For 6 crystals that contain silicon, the band gaps were calculated with PBE+SOC, using VASP 6.6.1. The results are given in the table below. Before these calculations, the structures were relaxed with PBEsol. Unlike the other columns, the mean atomic mass comes from the formula alone, not from the calculations.

```json
[
  {"crystal": "HfSi (Pnma)", "mean atomic mass (u)": 103, "band gap (eV)": 0.000},
  {"crystal": "SiGe2Pb (Pmm2)", "mean atomic mass (u)": 95, "band gap (eV)": 0.000},
  {"crystal": "HfTiSi2 (P2_1/m)", "mean atomic mass (u)": 71, "band gap (eV)": 0.000},
  {"crystal": "SiGe3 (Cm)", "mean atomic mass (u)": 61, "band gap (eV)": 0.357},
  {"crystal": "SiSn3C4 (P-43m)", "mean atomic mass (u)": 54, "band gap (eV)": 1.689},
  {"crystal": "SiGeSnC3 (Cm)", "mean atomic mass (u)": 43, "band gap (eV)": 0.990}
]
```

In most cases, a higher mean atomic mass goes together with a smaller band gap. Comparing SiSn3C4 with SiGeSnC3 shows an exception. The mean atomic mass of SiSn3C4 is higher (54 u against 43 u), while its band gap is larger (1.689 eV against 0.990 eV).